# Calculated density, formation energy, mean nearest-neighbour distance and band gap for crystals of space group R-3 that contain oxygen

Calculations with PBEsol in Quantum ESPRESSO gave the density, formation energy, mean nearest-neighbour distance and band gap of the 11 crystals of space group R-3 that contain oxygen listed here.

```
crystal	density (g/cm³)	formation energy (eV/atom)	mean nearest-neighbour distance (Å)	band gap (eV)
Hg2GePbO6	10.5	-0.8730	2.01	0.0
Li8VO6	2.8	-2.0421	1.91	0.0
ZrCu2WO6	7.4	-1.9436	1.96	0.5
La2ZnNiO6	7.3	-2.3573	2.00	1.0
NbCuO3	6.1	-1.9269	1.95	1.2
VAgO3	5.9	-1.6868	1.86	1.3
Li2SbPO6	4.9	-1.8304	1.78	2.3
LiVO3	3.7	-2.4008	1.79	2.6
ScAlGa2O6	5.0	-2.5683	1.92	3.8
KAlC2O6	2.7	-2.0277	1.49	4.7
NaTaO3	6.5	-2.6882	2.00	4.7
```

Crystals with a larger mean nearest-neighbour distance tended to have a higher density as well. Compared with Li2SbPO6, Li8VO6 had a larger mean nearest-neighbour distance, 1.91 Å against 1.78 Å, but a lower density, 2.8 g/cm³ against 4.9 g/cm³, contrary to the tendency.